## Table of minimum optical phonon frequency, mean nearest-neighbour distance and maximum zone-centre phonon frequency without LO shift for crystals that contain tin

For each of 10 crystals that contain tin, the minimum optical phonon frequency, mean nearest-neighbour distance and maximum zone-centre phonon frequency without LO shift were calculated with PET-OMat-S in UPET 0.3.1 and entered in the table below.

```
crystal	structure	min. optical phonon at Γ (cm⁻¹)	mean nearest-neighbour distance (Å)	max. phonon at Γ, no LO shift (cm⁻¹)
In2CuAuSn4	P-3m1	32.6	2.8261	149.83
SnPb3Te2S2	P4/mmm	-123.3	3.1219	181.22
Zr3Nb3SnSb	R3	68.5	2.8111	218.17
Ni3Pd3Sn2	Pm	78.0	2.6604	220.18
NiRe2Sn	Ama2	46.7	2.5786	231.79
Ni6Cu2PdSn3	P-3m1	46.0	2.5498	237.54
Mn3Fe3Sn2	P4mm	111.1	2.6787	255.24
SiSn	Cm	31.9	2.5344	408.86
Si7Sn	Amm2	59.1	2.3925	482.41
Si5Ge3SnC3	Pm	41.9	2.0849	761.13
```

The maximum zone-centre phonon frequency without LO shift and the mean nearest-neighbour distance broadly run against each other: crystals whose maximum zone-centre phonon frequency without LO shift is higher mostly have a smaller mean nearest-neighbour distance. Mn3Fe3Sn2 and NiRe2Sn do not fit the pattern. With 255.24 cm⁻¹, Mn3Fe3Sn2 has a higher maximum zone-centre phonon frequency without LO shift than NiRe2Sn with 231.79 cm⁻¹, yet the mean nearest-neighbour distance of Mn3Fe3Sn2 (2.6787 Å) is larger than that of NiRe2Sn (2.5786 Å). SnPb3Te2S2 shows the largest mean nearest-neighbour distance in the table (3.1219 Å), Si5Ge3SnC3 the smallest (2.0849 Å).

By convention, imaginary phonon frequencies are entered in the table as negative numbers, and their presence shows that the structure is not stable as modelled.